### Status of the electron affinity and band gap calculations for films with (11-20) faces

Below are the electron affinity and band gap for 14 films with (11-20) faces. I obtained every value from r2SCAN calculations run in VASP.

```
crystal,crystal structure,film,electron affinity (eV),band gap (eV)
Cs3K2AgSb2(11-20),R-3m,9.3 Å,2.067,0.490
KCrS2(11-20),R-3m,7.2 Å,3.212,0.551
Cs4CdAsP(11-20),R3m,9.3 Å,1.848,0.621
SrAgAs(11-20),P6_3/mmc,4.4 Å,3.006,0.816
GaCuO2(11-20),R-3m,5.9 Å,3.844,1.014
ScGaCu2O4(11-20),P-3m1,7.7 Å,3.119,1.233
Ga2PN(11-20),R3m,7.0 Å,4.204,1.317
PbS(11-20),P6_3mc,8.2 Å,3.338,1.431
Cd5Te4S(11-20),R3m,9.0 Å,3.861,1.803
GaInO3(11-20),R3c,5.3 Å,5.160,1.817
Al3GaBiAs3(11-20),R3m,4.1 Å,3.553,1.942
MgZn4SeS4(11-20),R3m,7.7 Å,3.245,2.984
LaY3O6(11-20),P3m1,5.6 Å,1.093,3.048
Al2O3(11-20),R3m,4.5 Å,3.051,3.600
```

The electron affinity ranges from 1.093 eV for LaY3O6(11-20) to 5.160 eV for GaInO3(11-20). I see no clear relation between band gap and electron affinity in this table.